## Computed change in volume per atom and maximum gap near the Fermi level of point defects in crystals that contain tantalum

Listed below are 7 point defects in crystals that contain tantalum. For each, the change in volume per atom and maximum gap near the Fermi level were obtained by calculation with r2SCAN in GPAW.

```
crystal,crystal structure,defect,change in volume (%),max. gap near the Fermi level (eV)
TaAlO4,I4_1md,"Nb-doped, cell of 36 atoms",-0.065,3.030
Ta3VO10,Amm2,10% N,3.534,1.222
La2TaNbO8,C2,"Y-doped, cell of 24 atoms",-2.990,4.345
LiTaO3,R-3,25% W,-0.839,3.641
ScTaPb2O6,Pmm2,16.7% Cl,24.317,1.999
Ta2O5,C2/m,25% Sn,13.221,2.539
TaCu3Se3S,R3m,"Sn-doped, cell of 32 atoms",0.213,1.700
```

The maximum gap near the Fermi level and the change in volume per atom tend to move in opposite directions across the table. An exception is ScTaPb2O6 with 16.7% Cl compared with Ta3VO10 with 10% N. Although ScTaPb2O6 with 16.7% Cl has the larger maximum gap near the Fermi level, 1.999 eV against 1.222 eV, its change in volume per atom of 24.317 % is larger than the 3.534 % of Ta3VO10 with 10% N. The maximum gap near the Fermi level ranges from 1.222 eV for Ta3VO10 with 10% N to 4.345 eV for Y-doped La2TaNbO8.